**Computed elastic constant C44 and mean nearest-neighbour distance of crystals of space group P4/mmm**

Calculations with PBE, run in VASP, gave the elastic constant C44 and mean nearest-neighbour distance of 17 crystals of space group P4/mmm, which are listed in the table.

| crystal | C44 (GPa) | mean nearest-neighbour distance (Å) |
|---|---|---|
| CsPbBr2Cl | 5 | 3.185 |
| In3Ni | 3 | 2.854 |
| CdSnSeS | 21 | 2.851 |
| NaCuBr2 | 12 | 2.837 |
| Hf2NiRu | 61 | 2.775 |
| NbCoRu2 | 170 | 2.696 |
| ZnPd | 76 | 2.673 |
| TaAlRu2 | 109 | 2.671 |
| NiMo | 141 | 2.637 |
| Zn2AlNi3 | 112 | 2.500 |
| Fe3Co2Pt | 114 | 2.493 |
| NiRuSi2 | 75 | 2.479 |
| LuInN2 | 118 | 2.368 |
| ZrAlC2 | 85 | 2.234 |
| TaWC2 | 163 | 2.210 |
| ScAlN2 | 196 | 2.166 |
| NbAlPb2O6 | 103 | 2.107 |

Of the crystals in the table, ScAlN2 had the highest elastic constant C44, at 196 GPa, and In3Ni the lowest elastic constant C44, at 3 GPa. Across the table, the elastic constant C44 was generally lower for crystals whose mean nearest-neighbour distance was larger. The tendency did not hold for NbCoRu2 and ZrAlC2. Although the mean nearest-neighbour distance of NbCoRu2 was larger (2.696 Å, compared with 2.234 Å), its elastic constant C44 came out higher (170 GPa, compared with 85 GPa). For NbCoRu2 and ZnPd, the mean nearest-neighbour distance was almost the same (2.696 Å and 2.673 Å), while the elastic constant C44 was clearly different (170 GPa and 76 GPa).